**Formation energy and density of states near the Fermi level of crystals of space group Cm**

This table gives formation energy and density of states near the Fermi level for 10 crystals of space group Cm. They were computed in GPAW at the PBE+D3(BJ) level.

\begin{tabular}{lrr}
\hline
crystal & formation energy (eV/atom) & DOS within 0.2 eV of the Fermi level (states/eV per atom) \\
\hline
Ag2PS4N & 0.184 & 0.40 \\
NbWI2N2 & -0.103 & 0.32 \\
Bi2Sb2As3Br3 & -0.221 & 0.26 \\
TaNbTe2Se2 & -0.615 & 0.78 \\
Ta2PdSe4S2 & -0.775 & 0.15 \\
NbW2SeS5 & -0.980 & 0.34 \\
NbW2S6 & -1.040 & 0.33 \\
TaWMoS6 & -1.055 & 0.32 \\
ZrMoS4 & -1.154 & 0.56 \\
Hf2TaSeS5 & -1.433 & 0.30 \\
\hline
\end{tabular}

The density of states near the Fermi level and the formation energy show no clear relation in this table. At 0.78 states/eV per atom, the density of states near the Fermi level of TaNbTe2Se2 is the highest in the table. The lowest is that of Ta2PdSe4S2, at 0.15 states/eV per atom.